Exercise: band gap, electron affinity and ionisation energy for a set of films with (110) faces

The table below listed the band gap, electron affinity and ionisation energy of 12 films with (110) faces, all calculated with LDA in GPAW. All crystal structures had been relaxed beforehand with PBE.

```
crystal       crystal structure                    film  band gap (eV)  electron affinity (eV)  ionisation energy (eV)
SiC(110)            zinc blende         7.8 Å, H-capped           1.99                    3.27                   5.264
CdS(110)            zinc blende                   4.2 Å           1.93                    4.31                   6.243
SiGe(110)           zinc blende        15.8 Å, H-capped           0.81                    3.74                   4.554
InP(110)            zinc blende                   8.4 Å           1.17                    4.20                   5.366
ZnSe(110)           zinc blende                  10.1 Å           1.54                    4.37                   5.915
CdTe(110)           zinc blende                   4.7 Å           1.81                    3.83                   5.645
YScInN3(110)                  –  10 Å, Y at the surface           0.69                    3.39                   4.078
Sn(110)                 diamond         4.7 Å, H-capped           1.12                    3.99                   5.113
AlAs(110)           zinc blende                  14.2 Å           0.82                    4.69                   5.510
SiO2(110)                rutile                  15.0 Å           3.79                    4.43                   8.218
AlP(110)            zinc blende                   9.7 Å           0.97                    4.90                   5.873
TlI(110)              rock salt                  15.1 Å           2.26                    3.40                   5.655
```

On the whole, the band gap was larger where the ionisation energy was higher. For AlP(110) compared with SiC(110), the tendency was reversed. The ionisation energy was 5.873 eV against 5.264 eV, while the band gap was 0.97 eV against 1.99 eV, so AlP(110) had the higher ionisation energy and still the smaller band gap.

The 3 crystals that contain silicon had a mean band gap of 2.20 eV, against 1.37 eV for the rest. Of all entries, SiO2(110) had the largest band gap (3.79 eV) and YScInN3(110) the smallest band gap (0.69 eV).